# Calculated defect formation energy and maximum shift of a host atom of point defects in crystals that contain aluminium

All values in the table were calculated with PET-MAD-S 1.6 in UPET and give the defect formation energy and maximum shift of a host atom of 10 point defects in crystals that contain aluminium.

```
crystal     crystal structure                                                defect  defect formation energy (eV)  max. shift of a host atom (Å)
AlRhRu                   I4mm                   Rh-on-Ru antisite, cell of 27 atoms                         -0.64                          0.066
Al4CuRu                  R-3m                      H interstitial, cell of 25 atoms                          0.11                          0.121
AlCu                     R-3m                   Cu-on-Al antisite, cell of 32 atoms                          0.21                          0.067
Ti3TaAl8                   Cm                      H interstitial, cell of 25 atoms                          0.27                          0.071
Al4Ag3                 I4/mmm  Al vacancy (next to 4 Ag and 8 Al), cell of 34 atoms                          0.71                          0.064
AlCuIr                   Pmmm                      C interstitial, cell of 25 atoms                          0.90                          1.095
InAlSb2                  P3m1                     In interstitial, cell of 37 atoms                          1.00                          0.139
Mg3Al2N4                 C2/c     Al-on-Mg antisite (6-fold site), cell of 36 atoms                          1.02                          0.171
Ba2AlSb                  Amm2                     Ba interstitial, cell of 33 atoms                          1.92                          0.398
ScAl2GaSe6                 R3                     Xe interstitial, cell of 41 atoms                          5.28                          2.986
```

Of all entries, the Xe interstitial in ScAl2GaSe6 has the largest maximum shift of a host atom and the Al vacancy in Al4Ag3 the smallest maximum shift of a host atom, with 2.986 Å and 0.064 Å. In general, the defect formation energy is higher for crystals whose maximum shift of a host atom is larger. One exception is the H interstitial in Al4CuRu, whose maximum shift of a host atom (0.121 Å) is larger than that of the Al vacancy in Al4Ag3 (0.064 Å) while its defect formation energy (0.11 eV) is lower than that of the Al vacancy in Al4Ag3 (0.71 eV). All defects are neutral. Their energies are given for exchange of atoms with the pure elements.